Calculated Debye temperature, shear modulus and band gap for crystals that contain lithium

Take 13 crystals that contain lithium. Their Debye temperature, shear modulus and band gap were worked out with LDA in GPAW, and that is what the table shows. The mean atomic mass isn't a result of the calculations. It follows directly from the formula.

| crystal | structure | mean atomic mass (u) | elastic Debye temperature (K) | shear modulus (GPa) | band gap (eV) |
|---|---|---|---|---|---|
| K2Li2SeS | Imma | 34 | 319.8 | 19.0 | 2.9 |
| NaLiSe | P4/nmm | 36 | 327.9 | 22.4 | 2.5 |
| LiGaSe2 | I-42d | 59 | 238.3 | 17.7 | 2.1 |
| Li2AlGaTe4 | I-4 | 78 | 186.9 | 13.3 | 1.6 |
| LiYS2 | R-3m | 40 | 392.5 | 35.1 | 1.6 |
| NaLi2P | Heusler | 17 | 555.8 | 33.1 | 1.3 |
| LiIn2AgTe4 | I-4 | 107 | 162.7 | 13.3 | 0.8 |
| Li9BiSb2 | Immm | 43 | 330.5 | 28.2 | 0.6 |
| LiYTe2 | R-3m | 88 | 230.2 | 23.7 | 0.6 |
| LiMg2Ag3 | P-3m1 | 63 | 262.6 | 25.6 | 0.0 |
| Li2Pt | P6/mmm | 70 | 277.8 | 34.4 | 0.0 |
| Li3Ga | Fm-3m | 23 | 372.1 | 19.4 | 0.0 |
| Li5Mg3 | Cmmm | 13 | 398.5 | 12.1 | 0.0 |

NaLi2P comes out with the highest Debye temperature in the table, 555.8 K, while LiIn2AgTe4 has the lowest, 162.7 K. If you sort by mean atomic mass, the Debye temperatures tend to drop as you go, so a higher mean atomic mass mostly goes with a lower Debye temperature.

The tendency does not hold for every pair. LiYS2 has the higher mean atomic mass (40 u against 34 u for K2Li2SeS), yet its Debye temperature of 392.5 K is higher than that of K2Li2SeS, at 319.8 K. If you split the table, the 3 crystals that contain tellurium come to a mean Debye temperature of 193.3 K, and the rest to 347.6 K.